For 9 sheets that contain bismuth, the band gap and mean nearest-neighbour distance were calculated with PBE+D3(BJ) using VASP 6.6.1, and the results are gathered in the following table.

<table>
<tr><th>crystal</th><th>form</th><th>band gap (eV)</th><th>mean nearest-neighbour distance (Å)</th></tr>
<tr><td>BiTeI</td><td>3 layers</td><td>0.9</td><td>3.1174</td></tr>
<tr><td>BiTeCl</td><td>4 layers</td><td>0.0</td><td>2.9729</td></tr>
<tr><td>Bi2Se3</td><td>turned 180°, Se over Bi</td><td>0.6</td><td>2.9016</td></tr>
<tr><td>Bi3SbTe3S3</td><td>2 layers</td><td>0.5</td><td>2.8933</td></tr>
<tr><td>InBiPCl</td><td>single layer</td><td>0.0</td><td>2.7606</td></tr>
<tr><td>NaBiCl4</td><td>2 layers</td><td>2.8</td><td>2.7276</td></tr>
<tr><td>AgBiAsCl</td><td>4 layers</td><td>0.0</td><td>2.7237</td></tr>
<tr><td>AlBiS3</td><td>3 layers</td><td>0.0</td><td>2.4224</td></tr>
<tr><td>SrBi2O4</td><td>single layer</td><td>3.0</td><td>2.1485</td></tr>
</table>

The largest mean nearest-neighbour distance in the table is found for BiTeI, namely 3.1174 Å, and the smallest for SrBi2O4, namely 2.1485 Å. For the crystals considered here, knowing the mean nearest-neighbour distance says little about the band gap, as no consistent relation between them can be seen. InBiPCl and NaBiCl4 share almost the same mean nearest-neighbour distance (2.7606 Å as against 2.7276 Å), and yet the band gap of InBiPCl, 0.0 eV, stands clearly apart from the 2.8 eV of NaBiCl4.